## Phosphorus-doped crystals compared by distance to the site's neighbours, substitution energy and change in volume per atom

Below, distance to the site's neighbours, substitution energy and change in volume per atom for 10 phosphorus-doped crystals. All of it was calculated in VASP at the PBEsol level.

| crystal | crystal structure | defect | mean distance to neighbours (Å) | substitution energy (eV) | change in volume (%) |
|---|---|---|---|---|---|
| RuGe | P2_13 | P-doped, cell of 32 atoms | 2.7640 | −0.352 | −0.2 |
| Si3GeSn2 | Imm2 | P-doped, cell of 30 atoms | 2.5850 | −0.037 | 0.1 |
| GeSnTeSe | R3m | P-doped, cell of 28 atoms | 2.5210 | 0.721 | −3.2 |
| Cd5Te4S | R3m | P-doped, cell of 30 atoms | 2.4793 | 1.331 | −2.4 |
| Al2InAs3 | C222 | P-doped, cell of 24 atoms | 2.4408 | −0.163 | −0.9 |
| ZrTiCN | R3m | P-doped, cell of 28 atoms | 2.4082 | 0.875 | 3.4 |
| Si5Ge3 | R3m | P-doped, cell of 32 atoms | 2.3781 | 0.323 | −0.7 |
| Si7Sn | P-43m | P-doped, cell of 32 atoms | 2.3502 | 0.294 | −0.8 |
| Zn3Cd2Te2Se3 | R3m | P-doped, cell of 30 atoms | 2.3283 | 1.445 | −1.4 |
| Si5SnC6 | Pm | P-doped, cell of 24 atoms | 1.8489 | 1.584 | −0.9 |

The highest substitution energy belongs to P-doped Si5SnC6, at 1.584 eV, and the lowest substitution energy to P-doped RuGe, at −0.352 eV. Substitution energy and distance to the site's neighbours roughly move against each other: where the substitution energy is higher, the distance to the site's neighbours is mostly smaller.

P-doped Cd5Te4S breaks this: its substitution energy is higher than that of P-doped Si7Sn, 1.331 eV against 0.294 eV, yet its distance to the site's neighbours is larger, 2.4793 Å against 2.3502 Å. A further case that does not fit is P-doped GeSnTeSe against P-doped Al2InAs3. Here P-doped GeSnTeSe has the higher substitution energy, 0.721 eV to −0.163 eV, but its distance to the site's neighbours is larger, 2.5210 Å to 2.4408 Å. For the 3 crystals that contain tellurium, the mean substitution energy comes to 1.166 eV. The others average 0.361 eV.

The defects are neutral, and their energies refer to atoms exchanged with the pure elements.